### Maximum atomic spin moments of crystals that contain strontium

I calculated the maximum atomic spin moments of 11 crystals that contain strontium with SCAN in VASP, and the results are in the table below. Before these calculations, the structures had been relaxed with r2SCAN. The mean atomic mass needs no calculation of this kind, since it follows from the formula of each crystal.

| crystal | mean atomic mass (u) | max. spin moment of an atom (μB) |
|---|---|---|
| K2SrNiN6O12 (Fm-3) | 23 | 1.5 |
| SrTi2B2O7 (R32) | 26 | 0.9 |
| Sr3Mn2O8 (R-3m) | 39 | 1.6 |
| Sr2TiRuO6 (Fm-3m) | 42 | 1.4 |
| SrCaRu2O6 (I-42m) | 43 | 0.1 |
| SrLaTiFeO6 (F-43m) | 43 | 4.1 |
| Sr2CuTeO6 (I4/m) | 46 | 0.7 |
| Sr2ZrRuO6 (I4/m) | 46 | 1.4 |
| SrRuO3 (cubic perovskite) | 47 | 1.4 |
| Sr2TaFeO6 (P4/mmm) | 51 | 4.0 |
| Sr2TaRuO6 (P4/mmm) | 55 | 0.8 |

SrLaTiFeO6 has the largest maximum atomic spin moment in the table, 4.1 μB, and SrCaRu2O6 the smallest, 0.1 μB. Knowing the maximum atomic spin moment of one of these crystals doesn't tell you much about its mean atomic mass. For the 5 crystals that contain ruthenium, the average maximum atomic spin moment is 1.0 μB. For all the others it is 2.1 μB.